In this round I calculated bulk modulus and minimum optical phonon frequency for 8 crystals that contain indium using UPET with PET-OMat-S, and I list the values here. The mean atomic mass column is taken from the formulas and not from any of the runs.

| crystal | structure | bulk modulus (GPa) | min. optical phonon at Γ (cm⁻¹) | mean atomic mass (u) |
|---|---|---|---|---|
| Y2Sc2InN5 | R3m | 166.61 | 82 | 45.3 |
| YIn2N3 | P-3m1 | 160.16 | 95 | 60.1 |
| GaInN2 | P3m1 | 136.71 | 111 | 53.1 |
| Y3Al3In2N8 | Pm | 129.56 | 83 | 43.1 |
| VInSnC | P3m1 | 60.40 | 50 | 74.1 |
| Al2In2SbAs3 | R3m | 51.06 | 32 | 78.8 |
| Ga3InBSb5 | R3m | 47.30 | 28 | 94.4 |
| Al3Ga2InSb6 | P3m1 | 42.99 | 26 | 88.8 |

Y2Sc2InN5 comes out with the highest bulk modulus in the table, 166.61 GPa, while the lowest bulk modulus, 42.99 GPa, belongs to Al3Ga2InSb6. As far as I can see, the bulk modulus tends to follow the minimum optical phonon frequency: where the minimum optical phonon frequency is higher, the bulk modulus is usually higher too. I note an exception in GaInN2 compared with Y2Sc2InN5: its minimum optical phonon frequency is higher (111 cm⁻¹ versus 82 cm⁻¹), while its bulk modulus is lower (136.71 GPa versus 166.61 GPa).

These results do not establish that all of the crystals can be made. Some of them exist so far only on paper.